Crystals of two elements: longitudinal speed of sound, formation energy and electron–phonon coupling constant

Unnamed-code calculations with PBEsol supplied the longitudinal speed of sound, formation energy and electron–phonon coupling constant of the 11 crystals of two elements tabulated below.

| crystal | structure | longitudinal speed of sound (km/s) | formation energy (eV/atom) | electron–phonon coupling λ |
|---|---|---|---|---|
| Nb2W3 | R-3m | 5.17 | −0.07 | 0.22 |
| Ta6C5 | C2/m | 6.06 | −0.72 | 0.48 |
| CuIr3 | P-6m2 | 5.04 | 0.11 | 0.47 |
| V7Pt | Im-3m | 6.02 | −0.23 | 0.29 |
| Nb2W3 | I4/mmm | 5.18 | −0.05 | 0.25 |
| ZrSi2 | Cmcm | 7.38 | −0.76 | 0.20 |
| CuO | P4_2/mmc | 5.63 | −0.61 | 0.42 |
| Al3Cu | P4/mmm | 6.45 | −0.11 | 0.33 |
| Nb3Cu | Cmmm | 5.25 | 0.02 | 0.61 |
| Pd5Pt3 | R-3m | 4.55 | −0.03 | 0.36 |
| TiB2 | P6/mmm | 11.67 | −1.13 | 0.11 |

Between TiB2, at −1.13 eV/atom, and CuIr3, at 0.11 eV/atom, lie all other formation energies of the table. A higher formation energy goes, on the whole, with a lower longitudinal speed of sound. Al3Cu runs against this tendency: its formation energy of −0.11 eV/atom is higher than that of CuO (−0.61 eV/atom), yet its longitudinal speed of sound, 6.45 km/s, is higher than the 5.63 km/s of CuO. The 3 crystals that contain niobium have a mean formation energy of −0.03 eV/atom. The others average −0.43 eV/atom.